## Calculated formation energy, Poisson's ratio and Debye temperature of crystals that contain oxygen

The following data cover 8 crystals that contain oxygen. For each crystal they give the formation energy, Poisson's ratio and Debye temperature, calculated with MACE-MPA-0 in MACE.

\begin{tabular}{lrrrr}
\hline
crystal & structure & formation energy (eV/atom) & Poisson's ratio & elastic Debye temperature (K) \\
\hline
Sr2ZrHfO6 & P4/m & -3.464 & 0.243 & 521.88 \\
MgHf4ZnO10 & Amm2 & -3.305 & 0.312 & 390.45 \\
RbAlGeO4 & P6\_3 & -2.423 & 0.256 & 398.61 \\
MgHfIn2O6 & P-3m1 & -2.352 & 0.369 & 359.67 \\
Al2GaAg3O6 & C2/m & -1.850 & 0.314 & 464.33 \\
AlInCu2O4 & R-3m & -1.644 & 0.348 & 405.71 \\
SrCaPt6O8 & Pm-3 & -1.176 & 0.353 & 323.85 \\
NaLi2C3N3O3 & Cm & -1.101 & 0.383 & 280.13 \\
\hline
\end{tabular}

Of the crystals listed, NaLi2C3N3O3 has the highest formation energy, at −1.101 eV/atom. The lowest formation energy belongs to Sr2ZrHfO6, at −3.464 eV/atom. In most cases, a higher Poisson's ratio goes with a higher formation energy.

MgHfIn2O6 runs against this tendency when compared with AlInCu2O4. Its Poisson's ratio is higher, with 0.369 as opposed to 0.348. Its formation energy, however, is lower, with −2.352 eV/atom as opposed to −1.644 eV/atom. The Poisson's ratio is almost identical for MgHf4ZnO10 (0.312) and Al2GaAg3O6 (0.314). The formation energy, by contrast, is −3.305 eV/atom for MgHf4ZnO10 and −1.850 eV/atom for Al2GaAg3O6. The mean formation energy is −3.040 eV/atom over the 3 crystals that contain hafnium. Over all other crystals it is −1.639 eV/atom.